For 7 crystals of four elements, the density, mean nearest-neighbour distance and minimum optical phonon frequency were calculated with PET-OMAD-S using UPET, and the results are given below.

```
crystal,structure,density (g/cm³),mean nearest-neighbour distance (Å),min. optical phonon at Γ (cm⁻¹)
Zn5Te2SeS2,I-4m2,5.20,2.4408,45.74
BaCuSF,P4/nmm,5.70,2.4929,54.88
Al3In3Sb5P,Pm,4.92,2.6222,28.05
In8SbAs6P,Pmm2,5.52,2.6239,43.94
Li2Mg3As2Se,P4/mmm,3.54,2.6640,51.30
KSn2PCl6,P4/mmm,2.91,2.8519,-49.02
La2AlPtPb2,Imm2,9.30,2.8715,-76.53
```

Of all entries, BaCuSF has the highest minimum optical phonon frequency, 54.88 cm⁻¹, and La2AlPtPb2 the lowest, -76.53 cm⁻¹. Most crystals with a larger mean nearest-neighbour distance show a lower minimum optical phonon frequency, although the pattern is not strict. The tendency does not hold for Li2Mg3As2Se and Al3In3Sb5P. With 2.6640 Å against 2.6222 Å, Li2Mg3As2Se leads in mean nearest-neighbour distance, while its minimum optical phonon frequency of 51.30 cm⁻¹ is higher than the 28.05 cm⁻¹ of Al3In3Sb5P.

A negative frequency in the table stands for an imaginary mode, which indicates that the structure is not stable as given.